# Crystals that contain platinum: volume per atom and density of states near the Fermi level

Using GPAW and SCAN, the volume per atom and density of states near the Fermi level were calculated for 10 crystals that contain platinum. The results are tabulated below.

| crystal | structure | volume per atom (Å³) | DOS within 0.2 eV of the Fermi level (states/eV per atom) |
|---|---|---|---|
| LiLu2Pt | Heusler | 19.486 | 0.7 |
| Ti2CuPt | P4mm | 14.810 | 0.6 |
| Pd2PtIrGe4 | Pm | 15.633 | 0.3 |
| LiSc2Pt | Heusler | 17.663 | 0.8 |
| Al2Pt | antifluorite | 16.838 | 0.4 |
| LiPt3 | Cu3Au type | 13.787 | 0.5 |
| PtMo3 | Cu3Au type | 15.114 | 0.7 |
| InPt3 | Cu3Au type | 15.744 | 0.7 |
| ScPt | CsCl type | 17.351 | 0.5 |
| In2Pt | antifluorite | 21.222 | 0.4 |

The volume per atom and the density of states near the Fermi level appear to be unrelated for the crystals considered here.